Minimum direct gap and lattice parameter a for a set of crystals of space group I-42m

The values of minimum direct gap and lattice parameter a in this table are calculated, not measured. They come from RPBE runs in VASP 6.6.1 for 6 crystals of space group I-42m. The column of mean atomic mass comes from the formula, not from the calculations.

```
crystal    mean atomic mass (u)  minimum direct gap (eV)   a (Å)
BaTiAl2O6                 33.52                     1.82  5.5670
SrTiAl2O6                 28.54                     1.61  5.3444
ScAl2BiO6                 40.39                     2.64  5.3065
ScAl2GaO6                 26.46                     2.13  5.3008
YScAl2O6                  28.38                     3.05  5.2595
CaTiAl2O6                 23.79                     1.55  5.2579
```

The lattice parameter a ranges from 5.2579 Å for CaTiAl2O6 to 5.5670 Å for BaTiAl2O6. Sorting by lattice parameter a roughly sorts by mean atomic mass in the same direction. The match is not exact. Compare BaTiAl2O6 with ScAl2BiO6. The lattice parameter a of BaTiAl2O6 is larger, at 5.5670 Å versus 5.3065 Å. Its mean atomic mass, at 33.52 u versus 40.39 u, is lower all the same. Split the table into the 3 crystals that contain titanium and the rest. The mean lattice parameter a is 5.3898 Å for the first group and 5.2889 Å for the second. A similar lattice parameter a does not mean a similar mean atomic mass. ScAl2BiO6 has 5.3065 Å and 40.39 u, while ScAl2GaO6 has 5.3008 Å and 26.46 u. Along CaTiAl2O6 5.2579 Å, SrTiAl2O6 5.3444 Å, BaTiAl2O6 5.5670 Å, only one element changes, each time to the next one down its group. The lattice parameter a grows with each step.